# Mean nearest-neighbour distance, density, density of states near the Fermi level and band gap across crystals that contain sulfur

The table lists 8 crystals that contain sulfur with their mean nearest-neighbour distance, density, density of states near the Fermi level and band gap. I calculated all values with PBEsol in VASP 6.6.1.

| crystal | mean nearest-neighbour distance (Å) | density (g/cm³) | DOS within 0.2 eV of the Fermi level (states/eV per atom) | band gap (eV) |
|---|---|---|---|---|
| InPbS2 (P4/mmm) | 2.88 | 6.70 | 0.29 | 0.000 |
| HfS (WC type) | 2.58 | 10.54 | 0.07 | 0.000 |
| Zn2SeS (P4/mmm) | 2.57 | 5.86 | 0.22 | 0.000 |
| VSO (Pmn2_1) | 1.97 | 4.18 | 0.55 | 0.000 |
| LiFeSO (P4/nmm) | 2.17 | 3.68 | 0.83 | 0.000 |
| LuS (zinc blende) | 2.55 | 6.73 | 0.48 | 0.000 |
| La2Ti2SO5 (P4/mmm) | 2.15 | 6.00 | 0.37 | 0.000 |
| Ga2GeS4 (I-4m2) | 2.40 | 4.42 | 0.22 | 0.000 |

As a rule, the mean nearest-neighbour distance is larger where the density is higher, with some exceptions. Compare La2Ti2SO5 with Ga2GeS4: La2Ti2SO5 has the higher density (6.00 g/cm³ versus 4.42 g/cm³), but a mean nearest-neighbour distance (2.15 Å) that is smaller than that of Ga2GeS4 (2.40 Å). The mean nearest-neighbour distance is largest for InPbS2 and smallest for VSO, at 2.88 Å and 1.97 Å respectively.